### Band gaps of crystals of two elements

For 9 crystals of two elements, the band gaps were calculated with GLLB-SC using GPAW 26.7.0, and the results are collected in the table. Before these calculations, the structures were relaxed with HSE06+D3. The mean atomic mass was taken from the chemical formula and was not calculated.

```
crystal  structure  mean atomic mass (u)  band gap (eV)
AsCl3          R-3                  45.3            6.1
GeCl3          R-3                  44.7            5.5
GeS2        P2_1/c                  45.6            4.3
WS2            R3m                  82.7            1.7
InSe      P6_3/mmc                  96.9            1.2
SiS2        P2_1/c                  30.7            5.5
HgS         P3_221                 116.3            2.9
MoSe2          R3m                  84.6            1.5
CS2           Cmce                  25.4            5.2
```

The mean atomic mass and the band gap mostly ran in opposite directions: crystals with a higher mean atomic mass generally showed a smaller band gap. Comparing AsCl3 with CS2 went against the tendency: the mean atomic mass of AsCl3 was higher (45.3 u against 25.4 u), yet its band gap was larger (6.1 eV against 5.2 eV). In this set, the band gap was largest for AsCl3, with 6.1 eV, and smallest for InSe, with 1.2 eV.